Results for crystals that contain lanthanum: maximum zone-centre phonon frequency without LO shift, Debye temperature and minimum optical phonon frequency

The table lists 14 crystals that contain lanthanum with their maximum zone-centre phonon frequency without LO shift, Debye temperature and minimum optical phonon frequency. All values were calculated with PET-OMat-S in UPET.

| crystal | structure | max. phonon at Γ, no LO shift (cm⁻¹) | elastic Debye temperature (K) | min. optical phonon at Γ (cm⁻¹) |
|---|---|---|---|---|
| LaGaAu | P6_3/mmc | 162.90 | 187 | 14 |
| LaCd2Ge2 | P-3m1 | 168.55 | 188 | 56 |
| La2Ag17 | R-3m | 198.25 | 181 | 32 |
| LaMn4Ga8 | I4/mmm | 256.93 | 339 | 91 |
| La2Al3Fe | R-3m | 297.89 | 320 | 91 |
| CsLaSn2S6 | P4/mmm | 302.92 | 255 | −90 |
| LiLaCdP2 | Pmmm | 326.89 | 301 | 50 |
| LiLa2ZnIn2 | P-6m2 | 353.14 | 181 | −60 |
| La4Mn3FeSi4 | Pmm2 | 358.89 | 261 | 73 |
| La2ScFeO6 | R-3 | 633.38 | 428 | 33 |
| La2TiRuO6 | R-3 | 660.60 | 426 | 73 |
| La2FeO4 | I4/mmm | 672.72 | 368 | 29 |
| La2VAlO6 | P4/mmm | 702.50 | 545 | 35 |
| La3Al2FeO9 | Cmmm | 732.77 | 610 | 74 |

Crystals with a higher maximum zone-centre phonon frequency without LO shift tend to have a higher Debye temperature as well. The rule is not strict. Compare LiLa2ZnIn2 and LaMn4Ga8. The maximum zone-centre phonon frequency without LO shift of LiLa2ZnIn2 is higher, at 353.14 cm⁻¹ against 256.93 cm⁻¹. Yet its Debye temperature is lower: 181 K against 339 K. On average, the Debye temperature is 475 K for the 5 crystals that contain oxygen, and 246 K for the rest. Some frequencies in the table are listed as negative. These are imaginary frequencies by convention. They show that the structure is not stable in this form. Such calculations do not settle whether these crystals can all be made. Some have only been described on paper.